Minimum optical phonon frequency and Fermi velocity for a set of crystals of space group I4/mmm

We report the minimum optical phonon frequency and Fermi velocity of 7 crystals of space group I4/mmm. The values were obtained from PBE calculations in Quantum ESPRESSO 7.5. The calculations do not provide the mean atomic mass. It is obtained from the formula of each crystal.

| crystal | min. optical phonon at Γ (cm⁻¹) | mean Fermi velocity (×10⁵ m/s) | mean atomic mass (u) |
|---|---|---|---|
| Co2Au | 100.5 | 3.51 | 105 |
| LiHf2 | 126.3 | 3.95 | 121 |
| Co2Ir | 126.5 | 3.03 | 103 |
| SrP2 | 134.0 | 6.05 | 50 |
| SrSi2 | 154.9 | 5.17 | 48 |
| TiAl3 | 194.7 | 4.57 | 32 |
| TiMo2 | 217.1 | 4.73 | 80 |

On the whole, the mean atomic mass and the minimum optical phonon frequency move in opposite directions, with a higher mean atomic mass mostly matching a lower minimum optical phonon frequency. A departure from this pattern appears for TiMo2 and SrSi2. The mean atomic mass is higher for TiMo2 (80 u) than for SrSi2 (48 u), yet the minimum optical phonon frequency is higher for TiMo2 (217.1 cm⁻¹) than for SrSi2 (154.9 cm⁻¹).